## Band gap, elastic constant C11, density of states near the Fermi level and elastic constant C44 of selected crystals of three elements

Calculated values of band gap, elastic constant C11, density of states near the Fermi level and elastic constant C44 are tabulated for 13 crystals of three elements. The method is WC and the program SIESTA.

```
crystal	structure	band gap (eV)	C11 (GPa)	DOS within 0.2 eV of the Fermi level (states/eV per atom)	C44 (GPa)
GePb2C	R3m	0.000	79.7	0.261	18
LiPdSn2	Heusler	0.000	90.3	0.462	19
Pb2SO	R-3m	0.000	120.5	0.018	54
Hg2SeS	R-3m	0.000	120.8	0.430	34
LaSc3B	Pm-3m	0.000	132.4	1.435	25
MgAuF3	cubic perovskite	0.000	155.9	0.579	30
HfZnCu2	Heusler	0.000	194.0	0.318	87
Cd3BN3	P4/mmm	0.000	210.1	0.083	24
CaFeO2	P4/mmm	0.000	296.0	0.421	60
Al2NiRu	P4/mmm	0.000	307.8	0.358	122
BaNbO3	cubic perovskite	0.000	365.8	0.245	87
BaTaO3	cubic perovskite	0.000	388.5	0.228	84
Ti3NbN4	Pm-3m	0.000	696.5	0.426	156
```

On the whole, the elastic constant C11 is higher where the elastic constant C44 is higher. Compare Pb2SO with Cd3BN3: the elastic constant C44 is 54 GPa and 24 GPa respectively, so Pb2SO has the higher elastic constant C44, yet its elastic constant C11 is lower (120.5 GPa against 210.1 GPa).

Band gaps calculated with WC are usually smaller than measured ones.